**The mean nearest-neighbour distance, Poisson's ratio, bulk modulus and transverse speed of sound of crystals that contain beryllium**

We calculated the mean nearest-neighbour distance, Poisson's ratio, bulk modulus and transverse speed of sound of 12 crystals that contain beryllium. The calculations used PBEsol and were run in Quantum ESPRESSO.

```
crystal	mean nearest-neighbour distance (Å)	Poisson's ratio	bulk modulus (GPa)	transverse speed of sound (km/s)
ZnBeCdTe3 (P3m1)	2.56	0.31	49.23	2.0
Be3CdTe4 (P-43m)	2.50	0.28	55.03	2.3
ZnBeTe2 (P3m1)	2.49	0.27	55.23	2.3
Zn2BeSe2S (Imm2)	2.29	0.29	74.80	2.8
BeTe (wurtzite)	2.42	0.22	60.94	2.8
Be2CdN2 (P-3m1)	1.92	0.33	186.65	3.5
ZnBeS2 (P-4m2)	2.17	0.28	88.20	3.7
Be2AlRh3 (P-3m1)	2.42	0.28	220.64	3.7
TiBe (CsCl type)	2.52	0.25	131.86	4.5
BeS (wurtzite)	2.09	0.23	97.41	5.2
BeGeN2 (I-42d)	1.79	0.21	202.63	5.4
BeO (zinc blende)	1.65	0.21	218.70	7.1
```

At the top of the range in mean nearest-neighbour distance is ZnBeCdTe3, with 2.56 Å. At the bottom is BeO, with 1.65 Å. Crystals with a larger mean nearest-neighbour distance mostly have a lower transverse speed of sound. Compare TiBe with Zn2BeSe2S. The mean nearest-neighbour distance is 2.52 Å for TiBe and 2.29 Å for Zn2BeSe2S. The transverse speed of sound is 4.5 km/s for TiBe and 2.8 km/s for Zn2BeSe2S, so it is higher for the crystal with the larger mean nearest-neighbour distance.